For 7 crystals that contain lithium, the mean nearest-neighbour distance and density were calculated with PBEsol in GPAW 26.7.0 and are given below. The mean atomic mass follows directly from the composition and is not a calculated quantity.

```
crystal              mean atomic mass (u)  mean nearest-neighbour distance (Å)  density (g/cm³)
Li3Si2 (P4/mbm)                      15.4                                 2.52              1.6
LiAsF6 (R-3)                         24.5                                 1.80              3.3
RbNaLi2Cl6 (Pmm2)                    33.5                                 2.60              2.4
NaLiGa2S4 (I-4)                      37.2                                 2.37              2.8
Na5LiSe6 (Amm2)                      49.6                                 2.76              3.4
CsRbLiInCl6 (F-43m)                  55.3                                 2.73              3.5
LiMgAuSn (F-43m)                     86.7                                 2.86              8.0
```

Crystals with a higher mean atomic mass tend to have a larger mean nearest-neighbour distance as well. Compare LiAsF6 and Li3Si2: mean atomic mass 24.5 u and 15.4 u, mean nearest-neighbour distance 1.80 Å and 2.52 Å. Despite the higher mean atomic mass, LiAsF6 has the smaller mean nearest-neighbour distance. The mean nearest-neighbour distance ranges from 1.80 Å for LiAsF6 to 2.86 Å for LiMgAuSn.